Below are 8 crystals of space group R-3m that contain oxygen with their density and effective hole mass. The values come from PBE calculations run in ABINIT.

| crystal | density (g/cm³) | hole mass (mₑ) |
|---|---|---|
| AlAuO2 | 9.27 | 0.460 |
| YAgO2 | 6.48 | 1.225 |
| Li6AgBiO6 | 4.97 | 1.791 |
| CsLi6BiO6 | 4.91 | 1.750 |
| RbLi6BiO6 | 4.55 | 1.757 |
| KLi6BiO6 | 4.13 | 1.758 |
| NaLi6BiO6 | 4.04 | 1.762 |
| Cs2Al2SO3 | 3.96 | 1.876 |

Among these crystals, AlAuO2 has the highest density (9.27 g/cm³) and Cs2Al2SO3 the lowest density (3.96 g/cm³). Crystals with a larger effective hole mass tend to have a lower density. Li6AgBiO6 and RbLi6BiO6 go against this. Although Li6AgBiO6 has the larger effective hole mass of the two (1.791 mₑ and 1.757 mₑ), its density of 4.97 g/cm³ is higher than the 4.55 g/cm³ of RbLi6BiO6. Splitting the table helps here. The 5 crystals that contain bismuth have a mean density of 4.52 g/cm³, the others one of 6.57 g/cm³.